# Table: lattice parameter a and density of crystals with the bcc structure

Listed below are the lattice parameter a and density of 8 crystals with the bcc structure, as calculated with PBE+D4 in the unnamed code.

<table>
<tr><th>crystal</th><th>a (Å)</th><th>density (g/cm³)</th></tr>
<tr><td>Bi</td><td>3.92</td><td>11.5</td></tr>
<tr><td>Mo</td><td>3.14</td><td>10.3</td></tr>
<tr><td>V</td><td>2.98</td><td>6.4</td></tr>
<tr><td>Nb</td><td>3.30</td><td>8.6</td></tr>
<tr><td>Ti</td><td>3.24</td><td>4.7</td></tr>
<tr><td>Li</td><td>3.42</td><td>0.6</td></tr>
<tr><td>Fe</td><td>2.81</td><td>8.4</td></tr>
<tr><td>Sn</td><td>3.74</td><td>7.5</td></tr>
</table>

Bi has the largest lattice parameter a of all entries (3.92 Å), while Fe has the smallest (2.81 Å). If you sort the crystals by density, the lattice parameter a does not rise or fall in any clear pattern.